**Computed maximum shift of a host atom, outward shift of the neighbours, density of states near the Fermi level and defect formation energy of point defects in crystals that contain boron**

This table gives the maximum shift of a host atom, outward shift of the neighbours, density of states near the Fermi level and defect formation energy of 9 point defects in crystals that contain boron. The values are results of calculations with PBEsol in the unnamed plane-wave code.

| crystal | crystal structure | defect | max. shift of a host atom (Å) | mean outward shift of neighbours (Å) | DOS within 0.4 eV of the Fermi level (states/eV per atom) | defect formation energy (eV) |
|---|---|---|---|---|---|---|
| HfB2 | P6/mmm | B vacancy, cell of 53 atoms | 0.07 | 0.07 | 0.13 | 3.478 |
| LuYB4C4 | P4/m | C vacancy, cell of 39 atoms | 0.49 | 0.06 | 0.17 | 3.302 |
| WB4 | Immm | B vacancy, cell of 39 atoms | 0.20 | 0.07 | 0.18 | 2.215 |
| RuB2 | Pmmn | B-on-Ru antisite, cell of 24 atoms | 0.13 | -0.08 | 0.24 | 4.759 |
| TaB | rock salt | B vacancy, cell of 31 atoms | 0.05 | 0.05 | 0.24 | 0.244 |
| TiB2 | P6/mmm | B vacancy, cell of 23 atoms | 0.03 | 0.02 | 0.26 | 3.725 |
| LaIr3B2 | P6/mmm | La vacancy, cell of 35 atoms | 0.37 | -0.03 | 0.37 | 3.367 |
| MnCoB2 | I-4m2 | Mn vacancy, cell of 31 atoms | 0.09 | -0.02 | 0.68 | 2.636 |
| FeCo2NiB2 | Cm | Co-on-Ni antisite, cell of 36 atoms | 0.02 | 0.00 | 1.01 | -0.137 |

Among these crystals, the density of states near the Fermi level of the Co-on-Ni antisite in FeCo2NiB2 is highest, namely 1.01 states/eV per atom. That of the B vacancy in HfB2 is lowest, namely 0.13 states/eV per atom. The outward shift of the neighbours and the density of states near the Fermi level tend to move in opposite directions. Where the outward shift of the neighbours is larger, the density of states near the Fermi level is mostly lower. Not every pair follows this. The Co-on-Ni antisite in FeCo2NiB2 has an outward shift of the neighbours of 0.00 Å, and the B-on-Ru antisite in RuB2 one of -0.08 Å. The density of states near the Fermi level of the Co-on-Ni antisite in FeCo2NiB2 is higher, however, at 1.01 states/eV per atom compared with 0.24 states/eV per atom.